## Crystals of space group P-6m2: formation energy and net spin moment per atom

For 7 crystals of space group P-6m2, we calculated the formation energy and net spin moment per atom. The calculations used PBEsol and were carried out in GPAW. The mean atomic mass comes from the formula alone, not from the calculations.

```
crystal	formation energy (eV/atom)	mean atomic mass (u)	net moment per atom (μB)
YFeNi3Cu	-0.225	64.1	0.5
ZrCo6NiGe5	-0.297	66.7	0.1
InFe2Sb	0.019	87.1	1.0
Mn2InSb	0.063	86.6	1.1
BaSrMn2O6	-2.258	43.1	0.6
Co3NiCu3Ag	0.223	66.8	0.7
Co3Ag	0.257	71.2	1.2
```

At the top of the net spin moment per atom scale sits Co3Ag, with 1.2 μB. At the bottom sits ZrCo6NiGe5, with 0.1 μB. There is a clear tendency here. The net spin moment per atom is usually larger when the formation energy is higher. Compare YFeNi3Cu with BaSrMn2O6. The formation energy is -0.225 eV/atom for YFeNi3Cu and -2.258 eV/atom for BaSrMn2O6. The net spin moment per atom is 0.5 μB for YFeNi3Cu and 0.6 μB for BaSrMn2O6. So YFeNi3Cu has the higher formation energy but the smaller net spin moment per atom. Calculations like these cannot tell whether every one of these crystals can actually be made. Some of them exist only on paper.